**The maximum shift of a host atom, defect formation energy and outward shift of the neighbours of point defects in crystals that contain iridium**

Below are 14 point defects in crystals that contain iridium with their maximum shift of a host atom, defect formation energy and outward shift of the neighbours. Every value comes from a SevenNet-0 calculation in SevenNet 0.13.0.

```
crystal      crystal structure                                                            defect  max. shift of a host atom (Å)  defect formation energy (eV)  mean outward shift of neighbours (Å)
Sr3Ir2O7                  Ccce                                      Ir vacancy, cell of 47 atoms                            0.7                         0.247                                 0.050
Al2Ir                   P4/mmm                               Ir-on-Al antisite, cell of 24 atoms                            0.6                        -0.557                                -0.176
CuPdIr2B2                   Cc  Cu-on-B antisite (next to 1 Cu, 4 Ir and 2 Pd), cell of 24 atoms                            0.3                         2.260                                 0.154
IrBiO4                    C2/c                               Bi-on-Ir antisite, cell of 36 atoms                            0.3                         0.167                                 0.181
ScIr2              cubic Laves                               Ir-on-Sc antisite, cell of 24 atoms                            0.2                         1.009                                -0.083
NiIr2Si6                I4/mmm                                      Ni vacancy, cell of 35 atoms                            0.2                         1.665                                -0.151
IrO2                    rutile                                       O vacancy, cell of 23 atoms                            0.2                         1.955                                 0.095
Zr2AuIrSn2                 R3m                                      Au vacancy, cell of 23 atoms                            0.2                         1.362                                -0.117
PtIrMo6                   Pm-3                                      Mo vacancy, cell of 31 atoms                            0.1                         1.975                                -0.044
Al6Co2Ni3Ir             I4/mmm                Al-on-Ni antisite (14-fold site), cell of 24 atoms                            0.1                         0.703                                 0.057
TaCo2Ir                 P4/mmm                                      Ir vacancy, cell of 31 atoms                            0.1                         2.258                                -0.066
VIr3                    I4/mmm                  V-on-Ir antisite (site 1 of 2), cell of 32 atoms                            0.0                         1.179                                -0.022
Ir                         fcc                                      Ir vacancy, cell of 26 atoms                            0.0                         1.407                                 0.004
PdIr2                   I4/mmm                                      Ir vacancy, cell of 26 atoms                            0.0                         1.628                                -0.013
```

The largest outward shift of the neighbours belongs to the Bi-on-Ir antisite in IrBiO4 (0.181 Å), the smallest outward shift of the neighbours to the Ir-on-Al antisite in Al2Ir (-0.176 Å). For these crystals, the defect formation energy and the outward shift of the neighbours appear unrelated.

Averaged over the 3 crystals that contain oxygen, the outward shift of the neighbours is 0.109 Å. For the remaining crystals it is -0.042 Å. Nearly the same defect formation energy does not mean the same outward shift of the neighbours, as the Cu-on-B antisite in CuPdIr2B2 (2.260 eV, 0.154 Å) and the Ir vacancy in TaCo2Ir (2.258 eV, -0.066 Å) show. The defects are neutral, and their energies refer to atoms exchanged with the pure elements.